For 15 crystals that contain bromine, the table reports the band gaps as calculated with PBE+D3(BJ) in GPAW. The calculations do not produce the mean atomic mass. The formula alone determines it.

```
crystal       structure  band gap (eV)  mean atomic mass (u)
ZrHfBr3Cl3        P-62m           0.00                  77.0
BeBrCl             Ima2           5.78                  41.5
ZrBr2Cl2            P-1           2.90                  64.4
Cs2Au2Br3Cl3       Fmm2           0.36                 100.6
NiBr2              R-3m           0.63                  72.8
As2P5Br3             Cm           0.00                  54.4
RuSbBr6           P-31m           0.00                  87.8
CdHg3Br8          P-42m           1.55                 112.8
AuSbAsBr            R3m           0.45                 118.4
VAsBr              P3m1           0.00                  68.6
As4P3Br3             Cm           0.39                  63.2
BeIBr              Ima2           4.87                  71.9
As2PBr             P3m1           0.00                  65.2
VPBr             P6_3mc           0.00                  53.9
LaVBr2N2           Pmm2           0.00                  62.9
```

A similar mean atomic mass does not mean a similar band gap: ZrBr2Cl2 has 64.4 u and 2.90 eV, As4P3Br3 has 63.2 u and 0.39 eV. Knowing the mean atomic mass of a crystal here says little about its band gap.